Results on volume per atom, Debye temperature and formation energy for crystals of three elements

Calculations with PBE in SIESTA have now been completed for 8 crystals of three elements, and the table presents the resulting volume per atom, Debye temperature and formation energy.

```
crystal      structure  volume per atom (Å³)  elastic Debye temperature (K)  formation energy (eV/atom)
Fe3SnC           Pm-3m                 11.27                         554.31                      0.1240
LuZrHf2           Pmm2                 23.82                         255.51                      0.0305
GaAuSe2            R3m                 27.07                         135.20                     −0.1822
Cd4Te3Se         P-43m                 35.08                         147.58                     −0.4421
CoPtSi    half-Heusler                 14.01                         346.12                     −0.4465
HfPtSi    half-Heusler                 18.96                         300.36                     −0.9968
Na4Br3F          Pm-3m                 24.82                         239.56                     −1.9180
ZrHfN2          P4/mmm                 12.01                         553.26                     −1.9358
```

Of the crystals in the table, Fe3SnC has the highest Debye temperature, at 554.31 K, and GaAuSe2 the lowest, at 135.20 K. On the whole, volume per atom and Debye temperature move in opposite directions across the table, although individual crystals depart from this. Cd4Te3Se and GaAuSe2 form an exception: the larger volume per atom belongs to Cd4Te3Se (35.08 Å³, compared with 27.07 Å³), whereas its Debye temperature (147.58 K) is higher than that of GaAuSe2 (135.20 K).

PBE usually gives volumes slightly larger than measured, and consequently densities that are slightly too low.